This table gives calculated lattice parameter c and mean nearest-neighbour distance for 7 crystals of space group Cm that contain sulfur. The method is CHGNet 0.3.0, and the program is the chgnet package. The column of mean atomic masses is derived from the formulas rather than computed.

```
crystal    mean atomic mass (u)   c (Å)  mean nearest-neighbour distance (Å)
Mg5CdS6                      36  7.0367                                2.474
Li4Nb4SO7                    34  5.1763                                2.116
MgMnSO                       32  6.2407                                2.269
ZnFeSeS                      58  6.8409                                2.384
Ti3SeS2                      48  6.6107                                2.466
MgCd5S6                      65  7.2224                                2.532
Na3Y3Se5S                    64  7.3612                                2.877
```

- The lattice parameter c ranges from 5.1763 Å for Li4Nb4SO7 to 7.3612 Å for Na3Y3Se5S.
- Crystals with a larger mean nearest-neighbour distance mostly have a larger lattice parameter c as well.
- Compare Ti3SeS2 with ZnFeSeS: a larger mean nearest-neighbour distance for Ti3SeS2 (2.466 Å against 2.384 Å) comes with a smaller lattice parameter c (6.6107 Å against 6.8409 Å).